### Table of density and lattice parameter a for crystals of space group Imm2 that contain carbon

For 17 crystals of space group Imm2 that contain carbon, we calculated the density and lattice parameter a with SevenNet-0, running SevenNet 0.13.0. Here is what came out. Unlike the other columns, the mean atomic mass comes straight from the formula rather than from the calculations.

```
crystal,mean atomic mass (u),density (g/cm³),a (Å)
Si7C3,23.3,2.9,3.209
Ti4MoCN4,35.5,6.0,3.008
Ti4TaCN4,44.0,7.4,3.033
Ti4WCN4,44.3,7.5,3.019
Si2Ge3C,47.7,4.5,3.575
Ge3C2,48.4,5.8,3.297
Ti2Mo2CN,52.3,6.8,4.236
Hf2Ti2NbC5,60.6,8.8,3.190
Hf2Ti2NbC2N3,61.2,9.2,3.151
ZrHfNb3CN4,61.6,8.8,3.203
Zr2HfCN2,66.8,8.9,3.278
TaNbC2,74.5,10.5,3.084
NbWC2,75.2,11.2,2.999
WMoC2,76.0,12.0,2.924
ZrHf2CN2,81.4,11.1,3.260
TaWC2,97.2,14.5,2.990
Ta2W2CN3,98.0,15.0,2.914
```

The density ranges from 2.9 g/cm³ for Si7C3 up to 15.0 g/cm³ for Ta2W2CN3. On the whole, the density follows the mean atomic mass upward, although some crystals may not fit the trend.

The trend does not hold for Ge3C2 compared with Ti4TaCN4. With 48.4 u against 44.0 u, Ge3C2 has the higher mean atomic mass, but its density of 5.8 g/cm³ is lower than that of Ti4TaCN4, which is 7.4 g/cm³. Why is Ge3C2 less dense than Ti4TaCN4 when its atoms are heavier? They are spread out more, at 13.86 Å³ per atom compared with 9.94 Å³. Density is mean atomic mass over volume per atom, so the larger volume settles it. Splitting the table, we find a mean density of 12.0 g/cm³ for the 5 crystals that contain tungsten and 7.6 g/cm³ for the others.